Maximum atomic spin moment and density of states near the Fermi level for crystals that contain selenium

The maximum atomic spin moment and density of states near the Fermi level of 7 crystals that contain selenium in this table come from LDA calculations in GPAW 26.7.0 with local orbitals. The structures used here are PBE+D3(BJ) relaxations. The mean atomic mass follows directly from the composition and was not calculated.

| crystal | structure | mean atomic mass (u) | max. spin moment of an atom (μB) | DOS within 0.2 eV of the Fermi level (states/eV per atom) |
|---|---|---|---|---|
| VSnSe4 | P-3m1 | 81 | 1.20 | 0.468 |
| VPtSe4 | P2/m | 94 | 1.18 | 0.509 |
| VSe2 | P6_3/mmc | 70 | 0.61 | 0.683 |
| ScVSe2O2 | P-6m2 | 48 | 0.00 | 0.687 |
| TiReSe4 | P-6m2 | 92 | 0.00 | 0.743 |
| VSe2 | CdI2 type | 70 | 0.01 | 0.798 |
| ReTeSe | P-6m2 | 131 | 0.00 | 0.972 |

VSe2 (P6_3/mmc) and ScVSe2O2 match in density of states near the Fermi level (0.683 states/eV per atom against 0.687 states/eV per atom) but not in maximum atomic spin moment (0.61 μB against 0.00 μB). A smaller maximum atomic spin moment is mostly found in crystals whose density of states near the Fermi level is higher. The trend fails for VSe2 (CdI2 type) against ScVSe2O2. Density of states near the Fermi level: 0.798 states/eV per atom and 0.687 states/eV per atom. Maximum atomic spin moment: 0.01 μB and 0.00 μB. So VSe2 (CdI2 type) has the higher density of states near the Fermi level, yet its maximum atomic spin moment is larger.